Volume per atom, minimum direct gap, formation energy and effective hole mass of crystals of space group Imm2

Calculated values only: volume per atom, minimum direct gap, formation energy and effective hole mass of 6 crystals of space group Imm2, obtained with CP2K at the optB88-vdW level.

| crystal | volume per atom (Å³) | minimum direct gap (eV) | formation energy (eV/atom) | hole mass (mₑ) |
|---|---|---|---|---|
| WMo3Te8 | 27.2 | 0.9 | -0.141 | 1.359 |
| Ge3PbSe2S2 | 24.7 | 0.8 | -0.416 | 0.246 |
| WMo3S8 | 18.5 | 1.5 | -1.071 | 0.770 |
| TaReMo2S8 | 18.4 | 1.4 | -1.133 | 0.757 |
| YScGaN3 | 12.2 | 1.6 | -1.340 | 0.605 |
| YScAlN3 | 11.7 | 1.2 | -1.698 | 0.392 |

Of all entries, WMo3Te8 has the highest formation energy (-0.141 eV/atom) and YScAlN3 the lowest (-1.698 eV/atom). The order by volume per atom and the order by formation energy match without exception.